Table of change in volume per atom and substitution energy for strontium-doped crystals

With MACE 0.3.16, the change in volume per atom and substitution energy were computed at the MACE-MPA-0 level for 7 strontium-doped crystals, which are collected in the following table.

| crystal | crystal structure | defect | change in volume (%) | substitution energy (eV) |
|---|---|---|---|---|
| KNbO3 | P4mm | Sr-doped, cell of 40 atoms | -1.2 | -2.730 |
| KPd2O3 | R-3m | Sr-doped, cell of 48 atoms | -1.2 | -1.973 |
| BaAu5 | P6/mmm | Sr-doped, cell of 36 atoms | -0.7 | -0.077 |
| La5Pb3 | P6_3/mcm | Sr-doped, cell of 32 atoms | 0.6 | 0.244 |
| Th5Bi3 | P6_3/mcm | Sr-doped, cell of 32 atoms | 0.4 | 0.474 |
| ThCu2Si2 | I4/mmm | Sr-doped, cell of 25 atoms | 0.7 | 1.103 |
| Ba2ScNbO6 | Fm-3m | Sr-doped, cell of 40 atoms | 4.3 | 4.882 |

Crystals with a larger change in volume per atom tend to have a higher substitution energy as well. Against this tendency, the substitution energy of Sr-doped La5Pb3 (0.244 eV) is lower than that of Sr-doped Th5Bi3 (0.474 eV), even though the change in volume per atom of Sr-doped La5Pb3 (0.6 %) is larger than that of Sr-doped Th5Bi3 (0.4 %). All defects are treated as neutral. Their energies refer to atoms exchanged with the pure elements.